**Band gap, mean nearest-neighbour distance and surface energy of films that contain nitrogen**

Here we have 10 films that contain nitrogen, and for each one the table lists the band gap, mean nearest-neighbour distance and surface energy, all calculated with PBEsol in Quantum ESPRESSO.

<table>
<tr><th>crystal</th><th>crystal structure</th><th>film</th><th>band gap (eV)</th><th>mean nearest-neighbour distance (Å)</th><th>surface energy (J/m²)</th></tr>
<tr><td>AlInSbN(11-20)</td><td>P3m1</td><td>3.9 Å</td><td>1.5</td><td>2.065</td><td>0.24</td></tr>
<tr><td>GaInSbN(11-20)</td><td>P3m1</td><td>3.9 Å</td><td>1.4</td><td>2.084</td><td>0.25</td></tr>
<tr><td>B4PN3(010)</td><td>Cm</td><td>6.8 Å</td><td>2.0</td><td>1.564</td><td>0.66</td></tr>
<tr><td>ZnPbPN(11-20)</td><td>P3m1</td><td>5.7 Å</td><td>0.0</td><td>2.102</td><td>0.70</td></tr>
<tr><td>InBAsN(11-20)</td><td>R3m</td><td>3.5 Å</td><td>1.7</td><td>1.730</td><td>0.72</td></tr>
<tr><td>ZrHfN2(001)</td><td>I4_1/amd</td><td>6.8 Å</td><td>0.0</td><td>2.196</td><td>1.65</td></tr>
<tr><td>Zr3CN2(010)</td><td>Immm</td><td>6.9 Å</td><td>0.0</td><td>2.231</td><td>1.66</td></tr>
<tr><td>TaMoCN(11-20)</td><td>P3m1</td><td>8.7 Å</td><td>0.0</td><td>2.095</td><td>2.88</td></tr>
<tr><td>Hf2NbN3(001)</td><td>Immm</td><td>19.0 Å</td><td>0.0</td><td>2.194</td><td>2.97</td></tr>
<tr><td>TiMoN(110)</td><td>I4_1md</td><td>4.4 Å</td><td>0.0</td><td>1.949</td><td>3.00</td></tr>
</table>

If we look down the surface energy column, TiMoN(110) has the highest surface energy, 3.00 J/m², while AlInSbN(11-20) has the lowest surface energy, 0.24 J/m². Broadly, crystals with a higher surface energy have a smaller band gap, though not every pair follows this. Take B4PN3(010) and AlInSbN(11-20), though. The surface energy of B4PN3(010) is higher, 0.66 J/m² to 0.24 J/m², but its band gap, at 2.0 eV, is larger than the 1.5 eV of AlInSbN(11-20). If you put InBAsN(11-20) next to GaInSbN(11-20), you see the tendency fail again. The surface energy of InBAsN(11-20) is higher (0.72 J/m² against 0.25 J/m²), but its band gap (1.7 eV) is larger than that of GaInSbN(11-20) (1.4 eV). On average, the 3 crystals that contain indium come to a surface energy of 0.40 J/m², while the remaining crystals average 1.93 J/m².